Computed minimum direct gap and longitudinal speed of sound for a set of crystals that contain caesium

Using PBEsol calculations run in Quantum ESPRESSO 7.5, the minimum direct gap and longitudinal speed of sound were determined for 9 crystals that contain caesium. The results are shown below.

```
crystal,minimum direct gap (eV),longitudinal speed of sound (km/s)
Cs2IBrO6 (Cm),3.079,2.8
Cs2NaYCl6 (Fm-3m),5.043,3.3
Cs3BrCl2 (P-3m1),4.560,2.7
CsPbF3 (cubic perovskite),2.603,3.4
CsH (CsCl type),2.544,2.7
Cs2SnF6 (Fm-3m),5.718,2.3
Cs2GeF6 (Fm-3m),6.301,2.5
CsMnSb (P4/nmm),0.618,2.5
Cs2SiF6 (Fm-3m),7.223,2.7
```

The longitudinal speed of sound ranges from 2.3 km/s for Cs2SnF6 to 3.4 km/s for CsPbF3. Comparing the minimum direct gap with the longitudinal speed of sound across the table reveals no clear trend. A steady fall of the longitudinal speed of sound is seen in Cs2SiF6 2.7 km/s, Cs2GeF6 2.5 km/s, Cs2SnF6 2.3 km/s, a series whose members differ only in one element taken from successive rows of the same group.